Listed here are 7 films that contain cobalt together with their electron affinity and surface energy, each obtained from an r2SCAN calculation in the unnamed code.

```
crystal         crystal structure    film  electron affinity (eV)  surface energy (J/m²)
CoAs2O6(11-20)              P-31m   4.8 Å                    5.65                  1.216
CoAgO2(11-20)                R-3m   7.1 Å                    4.47                  1.698
LiCoF4(010)                P2_1/c   9.6 Å                    7.51                  0.555
LaCoSi(100)                P4/nmm   4.0 Å                    2.62                  1.266
SrCoGe2O6(001)               C2/c   7.9 Å                    3.18                  0.917
CeCo2Si2(100)              I4/mmm   3.9 Å                    3.88                  1.836
ZrCoBi(110)          half-Heusler  11.0 Å                    3.80                  1.586
```

The highest surface energy in the set belongs to CeCo2Si2(100) (1.836 J/m²), and the lowest belongs to LiCoF4(010) (0.555 J/m²). Within this table there is no discernible connection between the electron affinity and the surface energy.